## Density of states near the Fermi level and work function across a set of films with (11-20) faces

In the following table, 10 films with (11-20) faces are compared by their density of states near the Fermi level and work function. These values come from calculations with BLYP in VASP. The crystal structures used here had been relaxed beforehand with a different method, PBEsol.

| crystal | crystal structure | film | DOS within 0.2 eV of the Fermi level (states/eV per atom) | work function (eV) |
|---|---|---|---|---|
| PdS(11-20) | NiAs type | 7.2 Å | 0.565 | 5.0 |
| SnGeSiC(11-20) | R3m | 5.6 Å | 0.449 | 4.5 |
| IrRu(11-20) | WC type | 6.8 Å | 1.454 | 4.3 |
| GaInTe2(11-20) | R-3m | 8.5 Å | 0.386 | 4.3 |
| RuMo(11-20) | WC type | 9.6 Å | 1.020 | 4.0 |
| NbN(11-20) | WC type | 8.8 Å | 0.556 | 3.8 |
| Ti5Te2Se3(11-20) | – | 8 Å, Te at the surface | 0.932 | 3.8 |
| TiSe(11-20) | – | 8 Å, Se at the surface | 0.856 | 3.5 |
| SrPdAs(11-20) | P6_3/mmc | 8.5 Å | 0.857 | 3.5 |
| ZrWN2(11-20) | P-6m2 | 3.6 Å | 0.519 | 2.8 |

Looking at the density of states near the Fermi level, the two ends of the range are IrRu(11-20) with 1.454 states/eV per atom and GaInTe2(11-20) with 0.386 states/eV per atom. No clear tendency links the density of states near the Fermi level to the work function in these results. PdS(11-20) and NbN(11-20) are almost equal in density of states near the Fermi level, at 0.565 states/eV per atom and 0.556 states/eV per atom, yet they differ clearly in work function, which is 5.0 eV for PdS(11-20) and 3.8 eV for NbN(11-20).